The table lists the band gap, static permittivity and effective electron mass of 15 crystals of three elements, calculated with r2SCAN in the unnamed plane-wave code.

```
crystal	structure	band gap (eV)	static relative permittivity	electron mass (mₑ)
ThCs2F6	P-62m	7.020	8.35	1.228
K2Na3Cl5	I4/mmm	5.639	8.05	0.431
MgHfO3	R-3	5.621	13.86	2.128
Na2MoO4	spinel	4.863	5.93	4.835
Zr3HfO8	Amm2	4.705	63.87	0.875
SrZrO3	I4/mcm	4.232	44.83	0.688
Ca5MgSe6	Cm	3.529	6.21	0.313
SnSiO4	Cmmm	3.022	12.52	0.298
SnSiO4	P2	2.902	6.84	0.487
AgPN2	I-42d	2.362	11.15	0.465
Zn4BeSe5	I-4	2.351	9.17	0.152
Al2AsP	F-43m	1.778	9.85	0.318
Al2AsP	R3m	1.737	9.86	0.320
Ga2InP3	I-4m2	1.617	11.99	0.131
VCoSi	half-Heusler	0.806	39.39	0.387
```

Where the band gap is larger, the effective electron mass is mostly larger too. An exception is SnSiO4 (Cmmm): its band gap is larger than that of VCoSi (3.022 eV against 0.806 eV), yet its effective electron mass is smaller (0.298 mₑ against 0.387 mₑ). K2Na3Cl5 likewise departs from the trend. With a larger band gap than Zr3HfO8 (5.639 eV against 4.705 eV), it has an effective electron mass that is smaller, 0.431 mₑ against 0.875 mₑ.